Mean nearest-neighbour distance, density, band gap and formation energy calculated for crystals that contain scandium

The table lists the mean nearest-neighbour distance, density, band gap and formation energy of 15 crystals that contain scandium, calculated with r2SCAN in VASP.

```
crystal,structure,mean nearest-neighbour distance (Å),density (g/cm³),band gap (eV),formation energy (eV/atom)
YScO3,Imma,2.114,4.8,4.16,-3.8332
Sc3InO6,Pm,2.063,4.5,3.31,-3.2303
Mg2ScTaO6,P4/mmm,2.071,4.9,1.73,-2.7401
Sc2InCuO4,P-6m2,2.028,5.1,0.00,-2.6746
LuScIn2O6,I-42m,2.120,7.1,2.26,-2.3599
K2LiScCl6,Fm-3m,2.692,2.3,4.25,-2.3134
LaSc3Se6,Imm2,2.681,4.8,1.00,-1.9213
Y3Sc3AlN7,Cm,2.214,5.0,0.67,-1.9035
Sc6AlInN8,P2,2.196,4.8,1.14,-1.7687
La2ScAlSe6,Fm-3m,2.668,5.5,1.12,-1.5917
Y2ScInN4,Cccm,2.343,6.1,1.21,-1.5066
Sc3AlInN5,Cmcm,2.151,5.2,0.86,-1.5037
ScAs,zinc blende,2.640,3.5,1.89,-1.1075
Sc4Cu3Au,Im-3m,2.845,6.6,0.00,-0.4292
ScZrAl,P3m1,2.862,4.3,0.00,-0.3722
```

- In this set, YScO3 has the lowest formation energy, -3.8332 eV/atom, and ScZrAl the highest, -0.3722 eV/atom.
- As a tendency, the mean nearest-neighbour distance is larger for the crystals with a higher formation energy.
- Sc3AlInN5 does not follow this tendency: its formation energy is higher than that of K2LiScCl6 (-1.5037 eV/atom compared with -2.3134 eV/atom), yet its mean nearest-neighbour distance is smaller (2.151 Å compared with 2.692 Å).
- The mean formation energy is -2.9676 eV/atom for the 5 crystals that contain oxygen and -1.4418 eV/atom for all others.